### Maximum atomic spin moment, density of states near the Fermi level and degree of spin polarisation near the Fermi level for crystals of space group P6_3/mmc

Calculations with PBE in SIESTA gave the maximum atomic spin moment, density of states near the Fermi level and degree of spin polarisation near the Fermi level shown here. The table contains 16 crystals of space group P6_3/mmc. A prior relaxation with PBEsol provided the structures for these calculations. No calculation was needed for the mean atomic mass. The formula determines it.

```
crystal  max. spin moment of an atom (μB)  DOS within 0.2 eV of the Fermi level (states/eV per atom)  mean atomic mass (u)  degree of spin polarisation (%)
CoCuPt                               1.88                                                      1.216                   106                             73.7
Co3W                                 0.32                                                      0.679                    90                             11.3
CoRu2                                1.11                                                      0.990                    87                              2.6
LiTlCo2                              1.45                                                      1.033                    82                             62.7
LiTlFe2                              2.52                                                      0.790                    81                             55.9
InCoCu                               1.20                                                      0.675                    79                             43.1
Co2Pd                                1.90                                                      1.157                    75                             78.6
Ni2Pd                                0.77                                                      1.954                    75                             76.5
Fe2Pd                                2.95                                                      1.060                    73                             75.5
Fe3Sn                                2.29                                                      0.605                    72                              4.5
MnFeGe                               2.33                                                      0.719                    61                              2.4
MnGaFe                               2.68                                                      1.084                    60                             49.1
Co                                   1.61                                                      0.870                    59                             65.0
MnFeSi                               2.11                                                      0.684                    46                             10.6
MgTi2                                0.62                                                      1.548                    40                             15.3
LiTi2                                0.69                                                      1.386                    34                              1.0
```

Knowing the density of states near the Fermi level of a crystal here gives no clear hint about its maximum atomic spin moment. Split the table by whether the crystals contain iron. The 6 that do have a mean maximum atomic spin moment of 2.48 μB. The others average 1.16 μB. Fe2Pd has the largest maximum atomic spin moment, with 2.95 μB. Co3W has the smallest, with 0.32 μB. Co3W and MnFeSi agree closely in density of states near the Fermi level, with 0.679 states/eV per atom and 0.684 states/eV per atom. They differ clearly in maximum atomic spin moment, with 0.32 μB and 2.11 μB.